Bulk modulus, minimum optical phonon frequency and Young's modulus of crystals that contain oxygen

This table covers 14 crystals that contain oxygen. Their bulk modulus, minimum optical phonon frequency and Young's modulus were calculated in MACE 0.3.16 at the MACE-MPA-0 level.

```
crystal    structure  bulk modulus (GPa)  min. optical phonon at Γ (cm⁻¹)  Young's modulus (GPa)
Mg3ZnO4         C2/m              153.83                              142                    240
Mg5Zn2O7        C2/m              156.77                              140                    242
Gd2AlGaO6         R3              158.27                              124                    155
HfSiN2O         P2_1               53.52                               97                     81
La3ScO6           R3               94.61                               93                    113
NaLiAl2O4     C222_1               81.94                               87                    117
CaZn3O4           Pm              106.39                               81                     77
Hf2Ta3O10       C2/m              288.65                               65                    224
La2AlRuO6        R-3              174.71                               59                    146
Zn2CdSnO4         Pm               68.21                               58                     35
HfTa2O6       I4/mmm              294.56                               41                    177
HfNbRu2O8       C2/m              200.06                               38                    177
Zn4Ga2O7    P6_3/mmc              146.64                               25                    124
Ca2GeO4         Pbam              123.66                              -46                    173
```

In this set, the Young's modulus is highest for Mg5Zn2O7 (242 GPa) and lowest for Zn2CdSnO4 (35 GPa). Crystals with a higher Young's modulus tend to have a higher bulk modulus as well. Despite a Young's modulus of 242 GPa, higher than the 177 GPa of HfTa2O6, Mg5Zn2O7 has a bulk modulus of 156.77 GPa, which is lower than the 294.56 GPa of HfTa2O6. Where the table lists a negative phonon frequency, read it as imaginary. The structure is then not stable in this form.